Below are 11 crystals of space group P-43m with their band gap and volume per atom, calculated with PBE using CP2K. The mean atomic mass is not a calculated result. It follows from the formula.

<table>
<tr><th>crystal</th><th>mean atomic mass (u)</th><th>band gap (eV)</th><th>volume per atom (Å³)</th></tr>
<tr><td>GaIn3As4</td><td>89</td><td>0.000</td><td>28.3</td></tr>
<tr><td>In4SbAs3</td><td>101</td><td>0.000</td><td>31.6</td></tr>
<tr><td>Hf3Ge4Sn</td><td>118</td><td>0.000</td><td>29.4</td></tr>
<tr><td>Zn4Te3O</td><td>83</td><td>0.000</td><td>24.5</td></tr>
<tr><td>In4As3N</td><td>87</td><td>0.000</td><td>26.0</td></tr>
<tr><td>Cd4TeS3</td><td>84</td><td>0.635</td><td>28.6</td></tr>
<tr><td>Ga3InP4</td><td>56</td><td>0.981</td><td>22.3</td></tr>
<tr><td>TaCu3Se4</td><td>86</td><td>1.610</td><td>23.6</td></tr>
<tr><td>Mg4HfN4</td><td>37</td><td>2.092</td><td>13.4</td></tr>
<tr><td>Ga3AlN4</td><td>37</td><td>2.105</td><td>11.6</td></tr>
<tr><td>GaAl3N4</td><td>26</td><td>3.393</td><td>10.9</td></tr>
</table>

The volume per atom is largest for In4SbAs3 (31.6 Å³) and smallest for GaAl3N4 (10.9 Å³). There is a clear tendency here. Where the mean atomic mass is higher, the volume per atom is usually larger too. In4As3N and Cd4TeS3 are an exception. In4As3N has a higher mean atomic mass than Cd4TeS3 (87 u and 84 u), but a smaller volume per atom (26.0 Å³ and 28.6 Å³). Averaged over the 4 crystals that contain nitrogen, the volume per atom is 15.5 Å³. For the others it is 26.9 Å³.